Calculations with SevenNet at the SevenNet-0 level have now been completed for 14 crystals that contain oxygen, and the table gives their bulk modulus and shear modulus.

| crystal | structure | bulk modulus (GPa) | shear modulus (GPa) |
|---|---|---|---|
| SiGeSn2O8 | C2 | 10.49 | 15 |
| FeSO4F | C2/c | 42.09 | 28 |
| ScFeSb2O6 | R3m | 68.59 | 24 |
| In2Sn2IBrO6 | Fmmm | 90.37 | 37 |
| Mg2SiGeO6 | Cm | 105.46 | 65 |
| BaSrCuWO6 | I-4 | 112.48 | 42 |
| Ba3TaSn2O9 | P4/mmm | 113.01 | 75 |
| LaSbO4 | Cmc2_1 | 124.74 | 60 |
| Ba3Ru2SnO9 | P-3m1 | 136.57 | 61 |
| Sr2IrSnO6 | P4/mmm | 145.00 | 64 |
| Ba3Ti2TaO9 | P-3m1 | 145.93 | 79 |
| MgAl2O4 | Imma | 188.68 | 110 |
| ScTa2GaO8 | Imm2 | 190.23 | 86 |
| ZrHf2Si4SnO16 | P-4m2 | 205.03 | 93 |

With some exceptions, the crystals whose bulk modulus is higher also show a higher shear modulus. Against this trend, LaSbO4 has a higher bulk modulus than Mg2SiGeO6 (124.74 GPa and 105.46 GPa), but its shear modulus of 60 GPa is lower than the 65 GPa of Mg2SiGeO6. Among these crystals, ZrHf2Si4SnO16 has the highest bulk modulus (205.03 GPa) and SiGeSn2O8 the lowest (10.49 GPa).